Computed effective electron mass, elastic constant C13 and elastic constant C44 of crystals of space group P3m1

Below are 11 crystals of space group P3m1. Their effective electron mass, elastic constant C13 and elastic constant C44 come from calculations with PBE+D3(BJ), run in the unnamed code.

```
crystal      electron mass (mₑ)  C13 (GPa)  C44 (GPa)
Mg2BrCl3                   0.36        6.7          5
MgCdPI                     0.08        8.0          1
Hf2SeS3                    0.54        8.2         12
Zr2SeS3                    0.55        9.1         13
ZnCd3Br2Cl6                0.34        9.2          5
Cd2BrCl3                   0.35        9.6          5
AlGaTe2                    0.35        9.8         10
Al3Ga5Se8                  0.50       10.0          9
Al4Te2SeS                  0.60       11.6          9
Sn2SeS3                    0.36       14.4         11
PtSnS4                     0.55       18.1         12
```

Sorting the rows by elastic constant C44 reveals a pattern. Crystals whose elastic constant C44 is higher tend to have an effective electron mass that is larger, though not in every case. The tendency does not hold everywhere. Take Hf2SeS3 and Al4Te2SeS. The elastic constant C44 of Hf2SeS3 is 12 GPa and that of Al4Te2SeS is 9 GPa, so Hf2SeS3 has the higher elastic constant C44. Even so, the effective electron mass of Hf2SeS3 is smaller than that of Al4Te2SeS, 0.54 mₑ compared with 0.60 mₑ.